Computed density and volume per atom for a set of crystals of space group P3m1 that contain arsenic

The following table holds the density and volume per atom of 9 crystals of space group P3m1 that contain arsenic. The values come from calculations in the unnamed code with PBE. The mean atomic mass follows from the chemical formula and is not a result of the calculations.

```
crystal   density (g/cm³)  mean atomic mass (u)  volume per atom (Å³)
In3SbAs2              5.4                 102.7                 31.85
AlIn2As3              4.9                  80.2                 27.44
Ga2InAs3              5.2                  79.8                 25.66
Ga3As4Se              4.8                  73.5                 25.61
Ga2BAs3               5.1                  62.5                 20.35
ScAl3As4              3.6                  53.2                 24.77
GaB2As3               5.2                  52.7                 16.91
Al2BAs3               3.9                  48.3                 20.34
AlB3As4               4.6                  44.9                 16.06
```

In3SbAs2 shows the largest volume per atom in the table, 31.85 Å³. The smallest volume per atom, 16.06 Å³, belongs to AlB3As4. As a tendency, the crystals with the higher mean atomic masses also have the larger volumes per atom. Ga2BAs3 and ScAl3As4 depart from this tendency. The mean atomic mass of Ga2BAs3 is higher (62.5 u against 53.2 u), but its volume per atom is smaller (20.35 Å³ against 24.77 Å³). A similar mean atomic mass does not imply a similar volume per atom: ScAl3As4 has 53.2 u and 24.77 Å³, GaB2As3 has 52.7 u and 16.91 Å³. Averaged over the 4 crystals that contain boron, the volume per atom is 18.41 Å³. For the remaining crystals it is 27.07 Å³.